## Calculated values for point defects in crystals that contain silicon, defect formation energy, maximum gap near the Fermi level and maximum shift of a host atom

Using PBE in Quantum ESPRESSO, we computed the defect formation energy, maximum gap near the Fermi level and maximum shift of a host atom of 7 point defects in crystals that contain silicon. The table summarizes what came out.

| crystal | crystal structure | defect | defect formation energy (eV) | max. gap near the Fermi level (eV) | max. shift of a host atom (Å) |
|---|---|---|---|---|---|
| Si5GeN8 | Pm | Si vacancy (site 4 of 5), cell of 27 atoms | 11.142 | 3.108 | 0.2 |
| Si3Ge3N8 | Pm | Ge vacancy (site 3 of 3), cell of 27 atoms | 8.790 | 2.255 | 0.2 |
| TiSiO4 | P2 | Ti vacancy (site 2 of 3), cell of 35 atoms | 14.711 | 1.698 | 1.1 |
| SiC | wurtzite | Si-on-C antisite, cell of 36 atoms | 4.804 | 1.639 | 0.3 |
| TiSiC2 | P6_3mc | H interstitial, cell of 33 atoms | 0.594 | 1.042 | 0.8 |
| Si3GeSn2N8 | Pm | Sn vacancy (site 2 of 2), cell of 27 atoms | 7.197 | 0.718 | 0.2 |
| Si | diamond | Si interstitial, cell of 55 atoms | 3.669 | 0.566 | 0.1 |

- The highest defect formation energy in the table belongs to the Ti vacancy in TiSiO4, and the lowest defect formation energy belongs to the H interstitial in TiSiC2.
- Sorting by defect formation energy and by maximum gap near the Fermi level gives broadly similar orders, since crystals with a higher defect formation energy tend to have a larger maximum gap near the Fermi level.
- A counterexample: the Ti vacancy in TiSiO4 (defect formation energy 14.711 eV, maximum gap near the Fermi level 1.698 eV) and the Si vacancy in Si5GeN8 (defect formation energy 11.142 eV, maximum gap near the Fermi level 3.108 eV). The defect formation energy of the Ti vacancy in TiSiO4 is higher, yet its maximum gap near the Fermi level is smaller.

The pure elements serve as the source and sink for exchanged atoms, and all defects are neutral.